**Computed lattice parameter a and minimum direct gap across crystals of space group P-4m2**

Below are the lattice parameter a and minimum direct gap for 10 crystals of space group P-4m2, calculated with revPBE as implemented in GPAW 26.7.0. The mean atomic mass does not depend on the calculations at all, as it is fixed by the formula.

| crystal | a (Å) | mean atomic mass (u) | minimum direct gap (eV) |
|---|---|---|---|
| GaAlP2 | 3.931 | 39.66 | 1.8 |
| HfGeO4 | 3.479 | 52.52 | 0.9 |
| TiGeO4 | 3.325 | 30.75 | 2.0 |
| Si3Ge | 3.937 | 39.22 | 0.8 |
| GaAlN2 | 3.204 | 31.18 | 2.5 |
| ZrGeO4 | 3.475 | 37.98 | 1.0 |
| ScGaN2 | 3.382 | 35.67 | 2.6 |
| AlBAs2 | 3.705 | 46.91 | 0.7 |
| Si5Ge6Sn | 4.057 | 57.91 | 0.4 |
| Al2AsP | 3.995 | 39.96 | 1.6 |

The lattice parameter a spans from 3.204 Å for GaAlN2 up to 4.057 Å for Si5Ge6Sn. On the whole, a larger lattice parameter a goes along with a higher mean atomic mass in this set. This does not hold for Si3Ge and HfGeO4: the lattice parameter a of Si3Ge is larger (3.937 Å compared with 3.479 Å), but its mean atomic mass is lower, 39.22 u against 52.52 u. HfGeO4 and ZrGeO4 have nearly the same lattice parameter a (3.479 Å and 3.475 Å), yet their mean atomic mass differs clearly, at 52.52 u and 37.98 u.